In the table, 10 films with (111) faces are listed together with their density of states near the Fermi level, work function and mean nearest-neighbour distance, obtained from PBEsol calculations performed in Quantum ESPRESSO.

```
crystal,crystal structure,film,DOS within 0.2 eV of the Fermi level (states/eV per atom),work function (eV),mean nearest-neighbour distance (Å)
Fe(111),bcc,11.3 Å,1.1,4.047,2.36
Al(111),fcc,11.7 Å,0.5,4.164,2.84
Mo(111),bcc,3.6 Å,1.9,4.176,2.47
Zr(111),fcc,10.3 Å,1.6,4.359,3.05
Ag2Pt3Sn4(111),–,"11 Å, Ag at the surface",0.4,4.395,2.67
MnNi3(111),Cu3Au type,4.0 Å,1.2,4.882,2.42
Cu(111),fcc,8.3 Å,0.3,4.946,2.50
Co(111),–,"8 Å, Co at the surface",0.8,5.145,2.39
CuAu3(111),Cu3Au type,6.9 Å,0.4,5.254,2.75
Pd(111),fcc,6.7 Å,2.4,5.405,2.74
```

Of the crystals listed, Zr(111) has the largest mean nearest-neighbour distance, 3.05 Å, and Fe(111) has the smallest mean nearest-neighbour distance, 2.36 Å. The mean nearest-neighbour distances and work functions in the table show no consistent connection.